## Computed band gaps in crystals of 5 elements

I ran RPBE calculations in VASP for 6 crystals of 5 elements, and the table gives the resulting band gaps. All structures had been relaxed with PBEsol first, and the calculations here were done on those. The mean atomic mass was derived from the formula rather than from the runs.

| crystal | structure | band gap (eV) | mean atomic mass (u) |
|---|---|---|---|
| HfSiGe4Sn2O16 | P1 | 3.2 | 41.3 |
| HfSiGeSnO8 | Imm2 | 2.1 | 43.8 |
| SiGeSnPbO8 | Imm2 | 0.6 | 46.2 |
| CoNiIrRuSi8 | Pmm2 | 0.0 | 53.0 |
| CoPdIrRuSi8 | Pmm2 | 0.0 | 56.9 |
| CoPtIrRuSi8 | Pmm2 | 0.0 | 64.3 |

Averaged over the 3 crystals that contain germanium, the band gap was 2.0 eV. For the others the mean was 0.0 eV. Crystals with a larger band gap mostly had a lower mean atomic mass.